### Computed ionisation energy, electron affinity and band gap for films with (11-20) faces that contain oxygen

Below are 9 films with (11-20) faces that contain oxygen with their ionisation energy, electron affinity and band gap. We computed them with HISS, using the unnamed plane-wave code. All crystal structures had been relaxed with HSE06 before these calculations.

```
crystal           crystal structure    film  ionisation energy (eV)  electron affinity (eV)  band gap (eV)
CuScO2(11-20)                  R-3m   6.4 Å                     5.5                   1.378           4.16
La2MgHfO6(11-20)                R-3  11.4 Å                     7.3                   1.450           5.81
La2MgMnO6(11-20)                R-3   5.5 Å                     7.5                   3.919           3.58
Y2ZnNiO6(11-20)                 R-3   5.4 Å                     8.0                   5.381           2.60
In2O3(11-20)                   R-3c   8.3 Å                     8.2                   5.240           2.92
MgTiO3(11-20)                   R3c   7.6 Å                     8.7                   3.142           5.56
ZnSiO3(11-20)                   R-3   9.5 Å                     8.9                   3.161           5.78
SrTa2O6(11-20)                P-31m  10.6 Å                     9.4                   2.709           6.68
CoAs2O6(11-20)                P-31m   4.8 Å                     9.5                   4.920           4.57
```

Of all crystals here, SrTa2O6(11-20) has the largest band gap (6.68 eV) and Y2ZnNiO6(11-20) the smallest band gap (2.60 eV). The electron affinity and the band gap mostly run against each other: a larger electron affinity usually means a smaller band gap. Compare ZnSiO3(11-20) and CuScO2(11-20). ZnSiO3(11-20) has a larger electron affinity (3.161 eV, against 1.378 eV for CuScO2(11-20)), but a larger band gap (5.78 eV, against 4.16 eV).